**Table of formation energy, lattice parameter a and density for crystals of space group R32 that contain tin**

Listed below are 6 crystals of space group R32 that contain tin. Their formation energy, lattice parameter a and density were calculated in the unnamed code with PBE.

| crystal | formation energy (eV/atom) | a (Å) | density (g/cm³) |
|---|---|---|---|
| In5Sn | 0.022 | 5.96 | 6.9 |
| Hg5Sn | 0.049 | 5.91 | 11.6 |
| GeSnO3 | -1.138 | 5.63 | 6.1 |
| SrTi2SnO6 | -2.666 | 5.58 | 5.4 |
| Cd5Sn | 0.046 | 5.46 | 7.8 |
| Zn5Sn | 0.091 | 4.60 | 6.6 |

On the whole, the higher the formation energy, the higher the density. Zn5Sn and Cd5Sn go against this. Zn5Sn has the higher formation energy (0.091 eV/atom against 0.046 eV/atom) but a lower density (6.6 g/cm³ against 7.8 g/cm³).

Zn5Sn 6.6 g/cm³, Cd5Sn 7.8 g/cm³, Hg5Sn 11.6 g/cm³: only one element changes, down a group, and density increases each time. Density ranges from 5.4 g/cm³ for SrTi2SnO6 to 11.6 g/cm³ for Hg5Sn. Densities here are likely slightly too low, since PBE usually overestimates volumes slightly.